Calculated maximum atomic spin moment, mean nearest-neighbour distance and work function of sheets that contain iodine

For 6 sheets that contain iodine we compute the maximum atomic spin moment, mean nearest-neighbour distance and work function with rev-vdW-DF2 in VASP. The table gives the values.

```
crystal                     form  max. spin moment of an atom (μB)  mean nearest-neighbour distance (Å)  work function (eV)
MnBi2P2I2               2 layers                               4.1                               2.8867                 4.9
FeI2          parallel, I over I                               3.4                               2.8022                 5.1
LiFeI4                  2 layers                               3.4                               2.7697                 5.9
FeCuI4              single layer                               3.4                               2.7286                 5.5
NiI2                    3 layers                               1.2                               2.7210                 5.3
CoI2       turned 180°, I over I                               0.9                               2.6466                 4.8
```

The mean nearest-neighbour distance spans from 2.6466 Å for CoI2 to 2.8867 Å for MnBi2P2I2. Crystals with a larger mean nearest-neighbour distance mostly have a larger maximum atomic spin moment as well. Close values of the mean nearest-neighbour distance (2.7286 Å for FeCuI4, 2.7210 Å for NiI2) do not bring close values of the maximum atomic spin moment, which are 3.4 μB and 1.2 μB.